### Calculated volume per atom and net spin moment per atom of crystals of four elements

Listed: volume per atom and net spin moment per atom of 13 crystals of four elements, computed with rev-vdW-DF2 in VASP 6.6.1.

| crystal | structure | volume per atom (Å³) | net moment per atom (μB) |
|---|---|---|---|
| MgTiGe2Te5 | P3m1 | 27.59 | 0.026 |
| MnNiI2Cl2 | Cm | 25.72 | 1.154 |
| Zr2HfVSe8 | P3m1 | 23.68 | 0.091 |
| VCuP2Se6 | C2 | 22.08 | 0.200 |
| NbFeTe2S2 | P-6m2 | 20.93 | 0.248 |
| MnBeSbCl | Cm | 20.63 | 0.001 |
| ReGeSe2S2 | P3m1 | 20.28 | 0.123 |
| VGe2SbS5 | P3m1 | 20.28 | 0.222 |
| MnCrP2S6 | C2 | 18.87 | 0.700 |
| VMoSe2S2 | P3m1 | 18.79 | 0.126 |
| CuGe2SnO5 | P3m1 | 14.76 | 0.026 |
| AlCoSb2O6 | Pmm2 | 12.28 | 0.400 |
| Mn2CN2O2 | C2/m | 10.23 | 0.000 |

The volume per atom and the net spin moment per atom appear unrelated here. Of all entries, MnNiI2Cl2 has the largest net spin moment per atom (1.154 μB) and Mn2CN2O2 the smallest (0.000 μB). Averaged over the 4 crystals that contain manganese, the net spin moment per atom is 0.464 μB. Over the remaining crystals it is 0.162 μB.